**Band gap and lattice parameter a of crystals of space group P6_3mc that contain sulfur**

For this table I ran GPAW 26.7.0 with LDA on 9 crystals of space group P6_3mc that contain sulfur and took their band gap and lattice parameter a from the output.

| crystal | band gap (eV) | a (Å) |
|---|---|---|
| AgCSN | 1.98 | 4.0586 |
| CuCSN | 1.72 | 3.6952 |
| AuCSN | 0.89 | 4.0020 |
| WSeS | 0.77 | 3.1851 |
| HfS2 | 0.76 | 3.5619 |
| ZrS2 | 0.65 | 3.5947 |
| PtS2 | 0.55 | 3.5267 |
| TiS2 | 0.00 | 3.3187 |
| ReTeS | 0.00 | 3.2000 |

There is a loose tendency for crystals with a larger lattice parameter a to have a larger band gap too. Compare PtS2 with WSeS. The lattice parameter a of PtS2 is 3.5267 Å, that of WSeS 3.1851 Å, but the band gap of PtS2, 0.55 eV, is smaller than that of WSeS, 0.77 eV. The 3 crystals that contain carbon have a mean band gap of 1.53 eV. For the others it is 0.46 eV.